### Crystals that contain ruthenium: calculated densities

The table below lists the densities of 16 crystals that contain ruthenium, calculated with revTPSS in VASP. The mean atomic mass is derived from the formula alone and is included for reference.

```
crystal       structure  mean atomic mass (u)  density (g/cm³)
RuB4               Pnnm                  28.9             5.91
Al2Ru              Fddd                  51.7             6.25
Ni3RuSi2Ge2          Pm                  59.8             7.76
ZrRuSi            P-62m                  73.5             7.78
Al2RhRu          P4/mmm                  64.5             8.13
LaRu3Si2         P6/mmm                  83.0             8.41
RuSi          CsCl type                  64.6             8.68
ZrRuAs            P-62m                  89.1             9.15
CoNiRu               Cm                  72.9            10.46
NiRu             P4/nmm                  79.9            11.04
NiRu               R-3m                  79.9            11.05
GaRu3        Cu3Au type                  93.2            11.33
PdRu             P4/nmm                 103.7            12.27
TaCo3Ru3W          P4mm                 105.6            13.70
TaRu3W4          P4/mmm                 152.4            16.85
IrRu             P4/nmm                 146.6            17.67
```

There is a broad tendency for a higher mean atomic mass to go with a higher density. The tendency does not hold for LaRu3Si2 and CoNiRu. The mean atomic mass is 83.0 u for LaRu3Si2 and 72.9 u for CoNiRu, while the density is 8.41 g/cm³ and 10.46 g/cm³ respectively, so the density of LaRu3Si2 is lower. The heavier atoms of LaRu3Si2 are outweighed by the space they occupy: the volume per atom is 16.4 Å³ for LaRu3Si2 and 11.6 Å³ for CoNiRu. This is why LaRu3Si2 is less dense than CoNiRu. A second departure from the trend is found for ZrRuAs and NiRu (R-3m). Although the mean atomic mass of ZrRuAs is higher (89.1 u compared with 79.9 u), its density is lower, at 9.15 g/cm³ against 11.05 g/cm³ for NiRu (R-3m). Density is the mean atomic mass divided by the volume per atom, so ZrRuAs can be less dense than NiRu (R-3m) despite its heavier atoms. Each atom of ZrRuAs occupies 16.2 Å³, compared with 12.0 Å³ for NiRu (R-3m). The mean density is 8.16 g/cm³ among the 4 crystals that contain silicon and 11.15 g/cm³ among the rest.